# Calculated elastic constant C11, elastic constant C44 and Poisson's ratio of crystals that contain antimony

For each of 19 crystals that contain antimony, the elastic constant C11, elastic constant C44 and Poisson's ratio were calculated using PBE as implemented in GPAW 26.7.0, and the results are collected in the following table.

| crystal | structure | C11 (GPa) | C44 (GPa) | Poisson's ratio |
|---|---|---|---|---|
| Fe3Sb | Cu3Au type | 158.82 | 77.5 | 0.3079 |
| Ga3SbP2 | I-4m2 | 126.93 | 48.5 | 0.2443 |
| Al2SbP | P-4m2 | 119.37 | 45.2 | 0.2588 |
| Ni2SbAs | P-6m2 | 174.68 | 41.3 | 0.3527 |
| AlGa2Sb3 | I-4m2 | 91.36 | 36.6 | 0.2432 |
| Ga2InSb3 | I-4m2 | 79.01 | 31.1 | 0.2577 |
| Al3SbAs2 | P3m1 | 111.97 | 31.0 | 0.2540 |
| InAlSb2 | P-4m2 | 80.99 | 30.7 | 0.2674 |
| LiMgSb | half-Heusler | 50.82 | 27.7 | 0.3128 |
| CaMg2Sb2 | P-3m1 | 78.92 | 27.1 | 0.2330 |
| Al2SbAs | P3m1 | 103.05 | 26.4 | 0.2594 |
| In4Sb3As | P-43m | 56.52 | 25.6 | 0.2782 |
| InAlSb2 | R3m | 79.40 | 21.4 | 0.2654 |
| Ga2InSb3 | P6_3mc | 74.61 | 19.8 | 0.2658 |
| Li3Sb | P6_3/mmc | 74.42 | 15.9 | 0.1773 |
| SnSb | rock salt | 119.42 | 15.9 | 0.2848 |
| Na3Sb | P6_3/mmc | 40.96 | 8.2 | 0.2442 |
| Cs2AgSbBr6 | Fm-3m | 32.35 | 7.1 | 0.3398 |
| Li3SbS4 | P-43m | 24.60 | 3.8 | 0.2477 |

The values of Poisson's ratio span the interval between 0.1773, for Li3Sb, and 0.3527, for Ni2SbAs. Within this set, the elastic constant C11 shows no systematic dependence on the Poisson's ratio. Ga3SbP2 (0.2443) and Li3SbS4 (0.2477) differ little in Poisson's ratio. Their elastic constants C11, 126.93 GPa and 24.60 GPa, are however clearly distinct.